### Density and minimum optical phonon frequency of crystals that contain oxygen

Here we have 12 crystals that contain oxygen, and for each one the table lists the density and minimum optical phonon frequency, all calculated with LDA+U in the unnamed plane-wave code.

```
crystal    structure  density (g/cm³)  min. optical phonon at Γ (cm⁻¹)
YAuO2       P6_3/mmc             8.40                             25.5
Ag2O           Pn-3m             7.72                             40.2
La2MgHfO6        R-3             7.66                            -64.8
La2MgGeO6        R-3             6.93                             21.2
La2MgTiO6        R-3             6.35                            -53.5
Cu2O           Pn-3m             6.34                             46.6
ZrGeO4         P-4m2             6.16                            -97.8
YAgO2       P6_3/mmc             6.07                             29.9
SnSiO4          Cmmm             6.03                            135.8
YCuO2       P6_3/mmc             5.20                             34.5
ZrSiO4          Cmmm             5.05                            129.0
Li2O           Pn-3m             1.47                           -115.3
```

Nothing in the table has a minimum optical phonon frequency above that of SnSiO4, 135.8 cm⁻¹, or below that of Li2O, -115.3 cm⁻¹. Sorting these crystals by density tells us nothing clear about their minimum optical phonon frequency. Look at Ag2O and La2MgHfO6. Their density is nearly the same (7.72 g/cm³, 7.66 g/cm³), but the minimum optical phonon frequency is not: 40.2 cm⁻¹ for Ag2O, -64.8 cm⁻¹ for La2MgHfO6. Look at this series, where one element moves down its group and nothing else changes: YCuO2 34.5 cm⁻¹, YAgO2 29.9 cm⁻¹, YAuO2 25.5 cm⁻¹. The minimum optical phonon frequency goes down every time. Quick point about the phonon table. Negative entries stand for imaginary frequencies, so any row with one belongs to a structure that isn't stable in this arrangement. Some of these crystals exist only on paper, and calculations of this kind cannot tell whether all of them can be made.